### Debye temperatures of crystals of space group Pmm2 that contain cobalt

This table holds calculated Debye temperatures for 11 crystals of space group Pmm2 that contain cobalt. The method is EAM, and the program is LAMMPS. The mean atomic mass is not a calculated result. It follows from the formula.

```
crystal      elastic Debye temperature (K)  mean atomic mass (u)
FeCo2Ni4Cu                             419                    59
Co2Ni2CuPd3                            318                    77
Co2Ni2Cu3Pd                            348                    67
CoNiCuPd                               321                    72
Fe3Co4Ni5                              398                    58
Co3NiPdPt                              317                    89
FeCo2Pd3                               330                    82
Fe3Co5                                 412                    58
FeCoNiPd                               334                    70
Fe3CoNi5Pd3                            340                    70
FeCoNi                                 369                    58
```

Crystals with a higher Debye temperature mostly have a lower mean atomic mass. FeCo2Ni4Cu and Fe3Co4Ni5 go against this. FeCo2Ni4Cu has the higher Debye temperature, 419 K to 398 K, while its mean atomic mass of 59 u is higher than the 58 u of Fe3Co4Ni5.